Calculations with r2SCAN+rVV10 in VASP gave the maximum atomic spin moments of 9 crystals of space group P2/m. The table below shows the results. The geometries come from an earlier relaxation with PBEsol. The mean atomic mass comes from the formula alone, not from the calculations.

| crystal | max. spin moment of an atom (μB) | mean atomic mass (u) |
|---|---|---|
| Co5Ni | 1.9 | 59 |
| ZrCrAgS4 | 3.0 | 54 |
| V3WO8 | 1.4 | 39 |
| HfTi2VO8 | 1.0 | 38 |
| FeNiPdPt | 3.3 | 104 |
| HfTi2VSe8 | 1.6 | 80 |
| V3MoO8 | 1.3 | 31 |
| Co5Si3Ge2 | 0.9 | 52 |
| VPtTe4 | 1.8 | 126 |

Most crystals with a larger maximum atomic spin moment also show a higher mean atomic mass. ZrCrAgS4 and HfTi2VSe8 are an exception. ZrCrAgS4 has the larger maximum atomic spin moment (3.0 μB against 1.6 μB). Yet its mean atomic mass is lower, at 54 u against 80 u. V3MoO8 is another exception. Its maximum atomic spin moment of 1.3 μB is larger than that of Co5Si3Ge2 (0.9 μB), yet its mean atomic mass of 31 u is lower than the 52 u of Co5Si3Ge2.